Each row of the table is one of 12 point defects in crystals that contain oxygen, and the columns give its distance to the site's neighbours and maximum gap near the Fermi level. The numbers were calculated in the unnamed plane-wave code with HSE06.

\begin{tabular}{lrrrr}
\hline
crystal & crystal structure & defect & mean distance to neighbours (Å) & max. gap near the Fermi level (eV) \\
\hline
Bi2SeO2 & I4/mmm & S-doped, cell of 25 atoms & 3.5180 & 1.24 \\
Ag2O3 & Fdd2 & 25\% In & 2.2125 & 1.74 \\
Ti3Pb2O8 & C2/m & Ga-doped, cell of 26 atoms & 1.8430 & 1.93 \\
MgTa2O6 & P4\_2/mnm & P-doped, cell of 36 atoms & 2.3874 & 1.94 \\
Si2N2O & Cmc2\_1 & Mn-doped, cell of 40 atoms & 1.8165 & 2.31 \\
Y2ZnNiO6 & R-3 & Cd-doped, cell of 40 atoms & 2.2215 & 2.43 \\
Sc2Ge2O7 & C2/m & Bi-doped, cell of 33 atoms & 2.0641 & 2.51 \\
GeO2 & P3\_121 & 4.17\% Se & 2.2725 & 3.41 \\
Ti4Bi2O11 & C2/m & S-doped, cell of 34 atoms & 2.3521 & 3.51 \\
NbGaO4 & C2/m & Sn-doped, cell of 36 atoms & 2.0459 & 3.89 \\
NbAlO4 & C2/m & Sn-doped, cell of 36 atoms & 2.0338 & 3.90 \\
MgAl2O4 & spinel & 3.12\% Se & 2.3565 & 5.31 \\
\hline
\end{tabular}

The largest distance to the site's neighbours here is that of S-doped Bi2SeO2, 3.5180 Å, and the smallest is that of Mn-doped Si2N2O, 1.8165 Å. Knowing the distance to the site's neighbours of a crystal in this table tells you little about its maximum gap near the Fermi level. S-doped Ti4Bi2O11 and MgAl2O4 with 3.12% Se have nearly the same distance to the site's neighbours (2.3521 Å and 2.3565 Å) but clearly different maximum gaps near the Fermi level: 3.51 eV and 5.31 eV.